Values of density and mean nearest-neighbour distance for 13 crystals of three elements are given below. They were computed with GPAW using PBEsol. The column for mean atomic mass is computed from the formula alone.

| crystal | density (g/cm³) | mean nearest-neighbour distance (Å) | mean atomic mass (u) |
|---|---|---|---|
| SnPbTe2 (P4/mmm) | 7.512 | 3.1781 | 145.3 |
| CsMnSb (P4/nmm) | 5.423 | 3.0262 | 103.2 |
| HfTa5N6 (P-6m2) | 15.235 | 2.1947 | 97.3 |
| TaMnGe4 (C2/m) | 9.861 | 2.6290 | 87.7 |
| GaAgSe2 (Ama2) | 5.632 | 2.4527 | 83.9 |
| GaBiN2 (P3m1) | 8.018 | 2.0685 | 76.7 |
| TaMoC2 (Pmm2) | 11.638 | 2.2012 | 75.2 |
| Ca2AgGe (Amm2) | 4.357 | 2.9206 | 65.2 |
| SrSnO3 (Imma) | 6.391 | 2.1426 | 50.9 |
| CaZr4O8 (R-3m) | 4.522 | 2.1446 | 41.0 |
| Li2PtH4 (I4/mmm) | 5.484 | 1.8062 | 30.4 |
| Al6SbN5 (P3m1) | 3.798 | 1.9678 | 29.5 |
| Si3GeO8 (P1) | 2.232 | 1.6440 | 23.7 |

Mean nearest-neighbour distance ranges from 1.6440 Å for Si3GeO8 to 3.1781 Å for SnPbTe2. In most cases, the higher the mean atomic mass, the larger the mean nearest-neighbour distance. HfTa5N6 departs from the tendency relative to Ca2AgGe: mean atomic mass 97.3 u against 65.2 u, mean nearest-neighbour distance 2.1947 Å against 2.9206 Å. Its mean nearest-neighbour distance is thus smaller although its mean atomic mass is higher.